The values in this table are work function and surface energy for 8 films that contain lead, calculated in VASP at the PBEsol level.

\begin{tabular}{lrrrr}
\hline
crystal & crystal structure & film & work function (eV) & surface energy (J/m²) \\
\hline
YPbPS(110) & P4/mmm & 11.5 Å & 3.40 & 0.5 \\
Y2Pd2Pb(100) & P4/mbm & 3.9 Å & 3.45 & 1.3 \\
PbBi(110) & P4/mmm & 9.8 Å & 3.76 & 0.4 \\
MgPb(100) & Pmma & 16.0 Å & 3.82 & 0.4 \\
PtPb4(001) & Ccce & 10.0 Å & 4.01 & 0.6 \\
Pb4SeS3(11-20) & R-3m & 6.3 Å & 4.27 & 0.6 \\
PbS(11-20) & NiAs type & 6.1 Å & 4.37 & 0.6 \\
RuPbO4(100) & P-42\_1m & 7.1 Å & 5.32 & 0.5 \\
\hline
\end{tabular}

I could not see any consistent connection between the work functions and the surface energies in this set. YPbPS(110) and Y2Pd2Pb(100) almost match in work function (3.40 eV, 3.45 eV), and still the surface energy separates them clearly (0.5 J/m², 1.3 J/m²).